Computed volume per atom and estimated Vickers hardness for crystals of three elements

The following table gives the volume per atom and estimated Vickers hardness of 8 crystals of three elements, as calculated with PBE+D3(BJ) in CP2K.

```
crystal          volume per atom (Å³)  estimated Vickers hardness (GPa)
Ga4As3P (P-43m)                22.402                                 7
Al3As2N (I-4m2)                17.703                                 7
Al4As3P (P-4m2)                22.161                                 7
GaAlN2 (P-4m2)                 11.002                                17
In2PN (P-4m2)                  20.501                                 5
B2PN (P-4m2)                    8.603                                33
AlInP2 (P-4m2)                 22.840                                 6
In4SbP3 (I-42m)                27.922                                 4
```

The largest volume per atom in the table was found for In4SbP3 (27.922 Å³), the smallest for B2PN (8.603 Å³). A tendency was apparent for the estimated Vickers hardness to be lower in crystals whose volume per atom was larger. This did not hold for Ga4As3P and In2PN. The volume per atom of Ga4As3P, 22.402 Å³, exceeded that of In2PN, 20.501 Å³, but the estimated Vickers hardness of Ga4As3P was higher, at 7 GPa against 5 GPa. A mean volume per atom of 14.452 Å³ was found for the 4 crystals that contain nitrogen, and one of 23.831 Å³ for the rest.